For 9 sheets that contain selenium, the electron affinity, ionisation energy and minimum direct gap were computed with LAK using VASP 6.6.1, and the results are given in the table. Structural relaxation preceded the calculations and was carried out with r2SCAN+D3(BJ).

| crystal | form | electron affinity (eV) | ionisation energy (eV) | minimum direct gap (eV) |
|---|---|---|---|---|
| ZrSn3Se8 | single layer | 5.60 | 6.437 | 0.84 |
| Sn2Se3S | single layer | 5.02 | 6.401 | 1.48 |
| ZrSeS | 2 layers | 5.21 | 6.251 | 1.08 |
| ZrPtSn2Se8 | 2 layers | 5.27 | 6.136 | 0.89 |
| ZrHf4Se10 | 2 layers | 4.93 | 5.942 | 1.04 |
| GaSe | turned 180°, Se over a hollow | 3.39 | 5.731 | 2.44 |
| W2TeSe3 | 2 layers | 3.86 | 5.259 | 1.47 |
| Sb2Te2Se | 2 layers | 4.17 | 4.833 | 0.67 |
| Sb4Te5Se | single layer | 4.01 | 4.826 | 1.00 |

- Values of the ionisation energy extend from 6.437 eV in the case of ZrSn3Se8 to 4.826 eV in the case of Sb4Te5Se.
- A larger electron affinity tends to go with a higher ionisation energy, although the relation is not strict.
- The tendency does not hold for ZrPtSn2Se8 and Sn2Se3S: ZrPtSn2Se8 has the larger electron affinity of the two, 5.27 eV against 5.02 eV, but its ionisation energy, 6.136 eV, is lower than that of Sn2Se3S, 6.401 eV.
- A mean ionisation energy of 4.973 eV is found for the 3 crystals that contain tellurium, against 6.150 eV for all others in the table.